**Table of change in volume per atom, density of states near the Fermi level and substitution energy for point defects in crystals that contain cobalt**

The table lists the change in volume per atom, density of states near the Fermi level and substitution energy of 10 point defects in crystals that contain cobalt. I calculated all values with PBE in VASP.

| crystal | crystal structure | defect | change in volume (%) | DOS within 0.4 eV of the Fermi level (states/eV per atom) | substitution energy (eV) |
|---|---|---|---|---|---|
| CoNiO2 | R-3m | Cl-doped, cell of 28 atoms | 4.16 | 0.576 | 2.3 |
| Co3NiSi8 | Pm-3m | In-doped, cell of 24 atoms | 3.59 | 0.316 | 2.0 |
| Co3NiSi4 | R3 | Au-doped, cell of 32 atoms | 2.75 | 0.381 | 2.8 |
| Co | fcc | Au-doped, cell of 27 atoms | 2.50 | 1.109 | 0.7 |
| Ga3CoCu | P3m1 | Zn-doped, cell of 30 atoms | 2.13 | 0.310 | 1.2 |
| VCo2Si6 | P-3m1 | Sn-doped, cell of 36 atoms | 1.92 | 0.487 | 1.1 |
| CoSi | CsCl type | Ir-doped, cell of 32 atoms | 1.82 | 0.662 | 0.5 |
| CoNi3Si8 | P4/mmm | Cu-doped, cell of 48 atoms | 0.83 | 0.262 | 1.9 |
| SrCo2As2 | I4/mmm | Cu-doped, cell of 25 atoms | 0.76 | 0.748 | 0.6 |
| CoPdO2 | R-3m | Al-doped, cell of 28 atoms | 0.11 | 0.309 | −4.6 |

Where the substitution energy is higher, the change in volume per atom is mostly larger too. The tendency does not hold for Cu-doped CoNi3Si8 and Au-doped Co. With 1.9 eV against 0.7 eV, Cu-doped CoNi3Si8 has the higher substitution energy, but its change in volume per atom, 0.83 %, is smaller than that of Au-doped Co, 2.50 %. I treat the defects as neutral and give their energies for atoms exchanged with the pure elements.